## The substitution energy and gap between filled and empty levels of point defects in crystals that contain rubidium from calculations

We use Quantum ESPRESSO with PBE to calculate the substitution energy and gap between filled and empty levels of 8 point defects in crystals that contain rubidium. The table shows the results.

```
crystal    crystal structure                                                               defect  substitution energy (eV)  gap between filled and empty levels (eV)
Rb2KGaF6               Fm-3m                                           Tl-doped, cell of 40 atoms                     2.422                                     4.721
RbAlF4                P4/mbm                                           Cd-doped, cell of 24 atoms                     8.357                                     0.170
Cs2RbF3                 Fmmm  Se-doped, −1.2% biaxial strain in the (110) plane, cell of 30 atoms                     5.035                                     0.447
Rb2TeS                    P3                                           Br-doped, cell of 36 atoms                    −1.306                                     0.000
RbBr                    Immm    Ba-doped, +3% biaxial strain in the (110) plane, cell of 32 atoms                     0.683                                     0.000
RbI                rock salt                                           Se-doped, cell of 32 atoms                     2.566                                     0.000
CsRbCl2O6                R3m                                           Se-doped, cell of 30 atoms                    −1.581                                     0.731
RbCl                    R-3m    Se-doped, +1% biaxial strain in the (111) plane, cell of 32 atoms                     3.304                                     0.000
```

If we split the table, the 3 crystals that contain fluorine reach a mean gap between filled and empty levels of 1.779 eV, and the rest reach 0.146 eV. The substitution energy does not follow the gap between filled and empty levels in any clear way here. The defects are neutral, and their energies are for atoms exchanged with the pure elements.